For 9 crystals of space group C2 we calculated the band gaps with PBE0@PBE in GPAW 26.7.0, and the results are gathered in the table below. Structure relaxation was done separately with PBE before the calculations shown here. Unlike the other columns, the mean atomic mass comes straight from the formula rather than from the calculations.

| crystal | mean atomic mass (u) | band gap (eV) |
|---|---|---|
| ZnHg2Te3 | 141.56 | 1.77 |
| Ge4Se5S3 | 65.13 | 3.45 |
| Zr3Ge3N8 | 43.12 | 3.60 |
| Ca2WMoO8 | 40.66 | 5.80 |
| Sn2CO6 | 38.38 | 4.27 |
| CdSi2SnO7 | 36.30 | 5.06 |
| Ge2CO6 | 28.14 | 6.02 |
| Mg2C2S3O3 | 21.68 | 4.65 |
| Si2CO6 | 18.24 | 8.72 |

The mean atomic mass and the band gap broadly move in opposite directions here, with a higher mean atomic mass typically paired with a smaller band gap. Ca2WMoO8 and Mg2C2S3O3 break the pattern: Ca2WMoO8 has the higher mean atomic mass of the two (40.66 u versus 21.68 u), and still its band gap (5.80 eV) is larger than that of Mg2C2S3O3 (4.65 eV). If we separate out the 6 crystals that contain oxygen, their mean band gap is 5.75 eV, against 2.94 eV for the remainder of the table. The series Si2CO6 8.72 eV, Ge2CO6 6.02 eV, Sn2CO6 4.27 eV replaces one element by the next heavier one in its group, and the band gap decreases each time. The band gap ranges from 1.77 eV for ZnHg2Te3 up to 8.72 eV for Si2CO6.